## Table of density, minimum direct gap and mean nearest-neighbour distance for crystals with the antifluorite structure

This table holds calculated density, minimum direct gap and mean nearest-neighbour distance for 13 crystals with the antifluorite structure. The calculations used MS2 and were run in GPAW. I did not calculate the mean atomic mass. It comes directly from the chemical formula.

| crystal | density (g/cm³) | minimum direct gap (eV) | mean nearest-neighbour distance (Å) | mean atomic mass (u) |
|---|---|---|---|---|
| K2Te | 2.528 | 2.705 | 3.528 | 68.6 |
| Rb2Se | 3.197 | 2.550 | 3.480 | 83.3 |
| Rb2S | 2.894 | 2.779 | 3.357 | 67.7 |
| Na2Te | 3.017 | 2.686 | 3.142 | 57.9 |
| Na2Se | 2.683 | 2.667 | 2.929 | 41.7 |
| Li2Te | 3.457 | 3.872 | 2.805 | 47.2 |
| Mg2Ge | 3.115 | 1.469 | 2.759 | 40.4 |
| Mg2Si | 2.018 | 2.435 | 2.736 | 25.6 |
| Ca2C | 2.481 | 0.326 | 2.716 | 30.7 |
| Li2Se | 2.903 | 4.156 | 2.584 | 31.0 |
| Li2S | 1.671 | 5.023 | 2.457 | 15.3 |
| Mg2C | 2.542 | 1.799 | 2.343 | 20.2 |
| Li2O | 2.014 | 5.512 | 2.000 | 10.0 |

The mean atomic mass and the density tend to move together in this set: crystals with a higher mean atomic mass usually have a higher density. An exception to this is K2Te. Its mean atomic mass (68.6 u) is higher than that of Mg2Ge (40.4 u), yet its density (2.528 g/cm³) is lower than the 3.115 g/cm³ of Mg2Ge. More room per atom makes K2Te the less dense crystal. With 45.06 Å³ against 21.55 Å³ for Mg2Ge, the volume outweighs the heavier atoms of K2Te. In this set, Li2Te has the highest density and Li2S the lowest density, with values of 3.457 g/cm³ and 1.671 g/cm³. Along Mg2C 2.542 g/cm³, Mg2Si 2.018 g/cm³, Mg2Ge 3.115 g/cm³, where one element moves down its group, the density follows no steady trend.